# Sheets that contain selenium: effective hole mass and band gap

The table lists the effective hole mass and band gap of 9 sheets that contain selenium, calculated with PBE in GPAW 26.7.0. The crystal structures were relaxed beforehand with PBE+D3(BJ).

```
crystal            form  hole mass (mₑ)  band gap (eV)
Hf3Se2S4       2 layers            0.21            0.7
GeSn2Se6       2 layers            0.31            0.4
Ga2TeSe        2 layers            0.21            0.9
InSe           2 layers            2.21            1.1
Ga2SeS     single layer            2.94            2.3
Ga2InSe2S  single layer            2.54            1.9
Sb4Te3Se3  single layer            0.64            0.8
WSeS       single layer            0.48            1.8
Bi2Te2Se       2 layers            0.25            0.5
```

Where the effective hole mass is larger, the band gap is usually larger too. One case against the trend: for GeSn2Se6 the effective hole mass is 0.31 mₑ and the band gap is 0.4 eV, for Ga2TeSe the effective hole mass is 0.21 mₑ and the band gap is 0.9 eV. The larger effective hole mass here comes with the smaller band gap.